Aluminium-doped crystals that contain oxygen, calculated change in volume per atom, substitution energy and distance to the site's neighbours

The change in volume per atom, substitution energy and distance to the site's neighbours below were calculated for 9 aluminium-doped crystals that contain oxygen with SevenNet-l3i5, using SevenNet 0.13.0.

```
crystal,crystal structure,defect,change in volume (%),substitution energy (eV),mean distance to neighbours (Å)
SiO2,R32,"Al-doped, cell of 27 atoms",3.702,2.059,1.750
Y2CN2O2,P6_3/mmc,"Al-doped, cell of 42 atoms",2.783,2.882,1.727
Cd2GeSnO6,R3,"Al-doped, cell of 40 atoms",-0.022,-2.395,1.954
ZrHfGe2O8,I-4,"Al-doped, cell of 24 atoms",-0.057,-1.570,1.815
HfGeO4,I4_1/a,"Al-doped, cell of 24 atoms",-0.112,-1.656,1.815
NbPbO3,cubic perovskite,"Al-doped, cell of 40 atoms",-0.402,0.931,2.993
Mg3Zn5O8,P3m1,"Al-doped, cell of 48 atoms",-0.486,-2.866,1.817
ScZnInO4,R3m,"Al-doped, cell of 28 atoms",-0.671,-2.768,1.835
MgZnO2,I2_12_12_1,"Al-doped, −1% biaxial strain in the (100) plane, cell of 32 atoms",-0.788,-2.891,1.810
```

The change in volume per atom is mostly larger where the substitution energy is higher. Compare Al-doped NbPbO3 with Al-doped Cd2GeSnO6. With 0.931 eV, Al-doped NbPbO3 has the higher substitution energy (against -2.395 eV), yet its change in volume per atom of -0.402 % is smaller than the -0.022 % of Al-doped Cd2GeSnO6. Of all entries, Al-doped Y2CN2O2 has the highest substitution energy (2.882 eV) and Al-doped MgZnO2 the lowest (-2.891 eV). The 3 entries that contain zinc average -2.842 eV in substitution energy, against 0.042 eV for all other entries. Defect energies are for neutral defects, with atoms exchanged with the pure elements.